Using GPAW 26.7.0 with SCAN, we computed the lattice parameter a and minimum direct gap of 12 crystals of space group P3m1. The table summarizes the results.

```
crystal     a (Å)  minimum direct gap (eV)
LaScO3       3.69                     4.17
Zn2Be2SeS3   3.67                     2.79
B2AsP        3.27                     2.77
Al2AsP       3.93                     2.44
Zn2Cd2SeS3   4.00                     1.58
Ga2AsP       3.93                     1.23
CuAsS2       3.69                     1.01
Al2SbAs      4.17                     0.74
SiSn         4.24                     0.71
ZrSi3Ge4     3.96                     0.62
Si3Sn        4.02                     0.43
In2AsP       4.22                     0.43
```

- In the series B2AsP 2.77 eV, Al2AsP 2.44 eV, Ga2AsP 1.23 eV, In2AsP 0.43 eV, each step down the group brings a drop in minimum direct gap.
- As the lattice parameter a rises, the minimum direct gap mostly drops, though not in every case.
- Compare SiSn and Si3Sn: SiSn has the larger lattice parameter a, 4.24 Å against 4.02 Å, yet its minimum direct gap of 0.71 eV is larger than the 0.43 eV found for Si3Sn.
- The 3 crystals that contain silicon have a mean minimum direct gap of 0.59 eV, the others 1.91 eV.